Films that contain gallium: minimum direct gap and ionisation energy

The following 12 films that contain gallium are listed with their minimum direct gap and ionisation energy, as calculated in GPAW 26.7.0 with PBEsol+D3. Geometry relaxation was done separately, with r2SCAN.

```
crystal          crystal structure    film  minimum direct gap (eV)  ionisation energy (eV)
Ga2O3(100)                    C2/m  17.9 Å                    2.183                     7.0
GaInS3(11-20)                  R3c   9.5 Å                    1.026                     6.3
GaAgSe2(110)                 I-42d   4.2 Å                    2.474                     6.1
GaAlN2(010)                     Cm   7.9 Å                    2.225                     5.7
GaInP2(11-20)                 P3m1   6.0 Å                    1.337                     5.6
AlGa4As4P(100)                Imm2   4.0 Å                    1.787                     5.3
GaAgO2(11-20)                 R-3m   9.0 Å                    0.686                     5.3
Al2GaAs3(11-20)               P3m1   6.0 Å                    0.494                     5.2
Ga5As3P2(100)                 Imm2   5.9 Å                    0.608                     5.2
Al2GaN3(11-20)               P-3m1   5.8 Å                    0.270                     4.7
Ga2InSbAs2(100)               Imm2   8.4 Å                    1.046                     4.7
AlGa4Sb5(100)                 Imm2   8.7 Å                    0.664                     4.6
```

Of the crystals listed, Ga2O3(100) has the highest ionisation energy and AlGa4Sb5(100) the lowest. Crystals with a larger minimum direct gap mostly have a higher ionisation energy as well. AlGa4As4P(100) and GaInS3(11-20) depart from this. The minimum direct gap of AlGa4As4P(100) is larger (1.787 eV against 1.026 eV), but its ionisation energy is lower (5.3 eV against 6.3 eV).